We calculated basal-plane Drude plasma energy and Fermi velocity for 8 crystals of space group R-3m. The method was PBE and the program was GPAW 26.7.0. The results are collected in the table below.

```
crystal	basal-plane Drude plasma energy (eV)	mean Fermi velocity (×10⁵ m/s)
In	9.9	14.7
HfTaC2	6.1	7.4
TiTaC2	6.0	6.6
HfNbC2	5.5	6.3
TiTaGe2	4.2	4.0
ZrMoSi2	4.2	3.2
HfNbGe2	4.0	3.9
HfTiC2	3.5	5.8
```

The basal-plane Drude plasma energy is highest for In (9.9 eV) and lowest for HfTiC2 (3.5 eV). Sorting the rows by Fermi velocity reveals a pattern. Crystals whose Fermi velocity is higher tend to have a basal-plane Drude plasma energy that is higher, though not in every case. HfTiC2 and ZrMoSi2 go against this tendency. HfTiC2 has the higher Fermi velocity of the two (5.8 ×10⁵ m/s and 3.2 ×10⁵ m/s), but its basal-plane Drude plasma energy of 3.5 eV is lower than that of ZrMoSi2, which is 4.2 eV.